Lattice parameter a and density of crystals of space group P-42m that contain oxygen

This table holds calculated values of the lattice parameter a and density for 11 crystals of space group P-42m that contain oxygen. The calculations were done in VASP 6.6.1 at the r2SCAN level. The mean atomic mass is simply worked out from the formula, so it is not a result of the calculations.

```
crystal,a (Å),mean atomic mass (u),density (g/cm³)
ZrHf2NbO8,5.05,55.8,8.5
ZrHf2SiO8,4.99,50.4,8.0
Zr3HfO8,5.08,48.3,7.2
ZrHf2MoO8,5.05,56.0,8.6
HfSn3O8,5.04,55.2,8.1
BaCa3Zr4O12,5.72,40.7,5.0
ZrHf2GeO8,5.03,54.1,8.4
Ba3CaZr4O12,5.87,50.4,5.8
CaZnCd2O4,4.96,49.3,5.3
ZrTi3O8,4.86,30.2,4.9
ZrHf3O8,5.05,62.9,9.5
```

- We find no clear connection between the mean atomic mass and the lattice parameter a in these crystals.
- Ba3CaZr4O12 has the largest lattice parameter a of the table, 5.87 Å. At the other end is ZrTi3O8, with 4.86 Å.
- If we separate out the 3 crystals that contain calcium, their lattice parameter a averages 5.52 Å. For the rest, the average is 5.02 Å.

These calculations are silent on whether the crystals can be made in practice. Several of them may exist only on paper.